### Mean nearest-neighbour distance and formation energy of crystals of three elements

This table covers 21 crystals of three elements. Its columns give the mean nearest-neighbour distance and formation energy. The numbers come from r2SCAN calculations run in GPAW 26.7.0. The average atomic mass is given for reference. It follows from the formula of each crystal.

```
crystal          structure  mean atomic mass (u)  mean nearest-neighbour distance (Å)  formation energy (eV/atom)
MgGe2B2               Pnnm                    38                               2.1171                        0.30
Si2GeC2                 Cm                    31                               1.9525                        0.10
RbIn6Ag4             P-6m2                   110                               2.9658                       −0.12
Nb3Al2W3              Pmm2                   111                               2.5922                       −0.16
NaPbSb              P4/nmm                   117                               3.1751                       −0.22
YV6Sn6              P6/mmm                    85                               2.8005                       −0.27
Al4Sb3P               Pmm2                    63                               2.5300                       −0.35
ZnGa2Pt              P-3m1                   100                               2.5602                       −0.37
CsBaH3    cubic perovskite                    55                               2.8151                       −0.39
ZrCoBi        half-Heusler                   120                               2.6774                       −0.45
GaInSe3           P6_3/mmc                    84                               2.5946                       −0.51
B3PN2                 Imm2                    15                               1.6419                       −0.56
Be4Te3Se             P-43m                    62                               2.3495                       −0.56
Cd2SeS              P4/mmm                    84                               2.7822                       −0.68
Cd2SeS              P6_3mc                    84                               2.5710                       −0.78
KGeI3                  R3m                    98                               2.9403                       −0.98
CoSnO3                 R-3                    45                               2.0355                       −1.52
TaClF3    cubic perovskite                    55                               2.1911                       −2.35
TiWO4                I-4m2                    49                               1.9539                       −2.56
Ta3WO8                Cmmm                    71                               1.9939                       −2.59
ZrTaF6               Fm-3m                    48                               2.0575                       −3.06
```

A pattern appears when we sort by mean nearest-neighbour distance. As the mean nearest-neighbour distance becomes larger, the mean atomic mass mostly becomes higher. Some crystals may break the pattern. Here is one exception. The mean nearest-neighbour distance of CsBaH3 is 2.8151 Å, and that of ZnGa2Pt is 2.5602 Å. So CsBaH3 has the larger mean nearest-neighbour distance. But the mean atomic mass of CsBaH3 is lower: 55 u, compared with 100 u for ZnGa2Pt.